The table lists the density and volume per atom of 16 crystals that contain titanium, calculated with RPBE in VASP. Mean atomic mass: computed from the formula, independent of the calculations.

| crystal | structure | density (g/cm³) | volume per atom (Å³) | mean atomic mass (u) |
|---|---|---|---|---|
| TiB2 | P6/mmm | 4.41 | 8.72 | 23.2 |
| TiO2 | I4_1/amd | 3.69 | 11.97 | 26.6 |
| TiO2 | C2/m | 3.82 | 11.56 | 26.6 |
| TiO2 | Pbcn | 4.11 | 10.76 | 26.6 |
| TiO2 | P4_2/mnm | 4.04 | 10.93 | 26.6 |
| TiC | WC type | 4.51 | 11.03 | 29.9 |
| TiAl3 | I4/mmm | 3.29 | 16.25 | 32.2 |
| TiSi2 | Immm | 4.00 | 14.41 | 34.7 |
| TiSi2 | Fddd | 4.00 | 14.40 | 34.7 |
| SrTiO3 | cubic perovskite | 4.85 | 12.56 | 36.7 |
| Ti3AlN | Pm-3m | 4.27 | 14.36 | 36.9 |
| TiAl | WC type | 3.64 | 17.09 | 37.4 |
| BaTiO3 | cubic perovskite | 5.75 | 13.46 | 46.6 |
| BaTiO3 | P4mm | 5.43 | 14.25 | 46.6 |
| TiCo | CsCl type | 6.51 | 13.61 | 53.4 |
| TiTe | rock salt | 6.27 | 23.22 | 87.7 |

TiTe has the largest volume per atom in the table, 23.22 Å³. The smallest is that of TiB2, 8.72 Å³. Crystals with a higher mean atomic mass tend to have a larger volume per atom. Counter to this, BaTiO3 (cubic perovskite) combines a higher mean atomic mass than TiAl3 (46.6 u against 32.2 u) with a smaller volume per atom (13.46 Å³ against 16.25 Å³).